The table below gives the Poisson's ratio and median optical transition energy of 6 crystals with the zinc-blende structure, calculated with r2SCAN in VASP.

```
crystal  Poisson's ratio  median optical transition energy (eV)
GaN                0.260                                   8.10
SiC                0.154                                   7.90
MgSe               0.341                                   6.85
BAs                0.136                                   5.99
ScN                0.357                                   6.10
BP                 0.117                                   6.41
```

The median optical transition energy is highest for GaN and lowest for BAs, at 8.10 eV and 5.99 eV. I see no clear relation between the median optical transition energy and the Poisson's ratio in this table.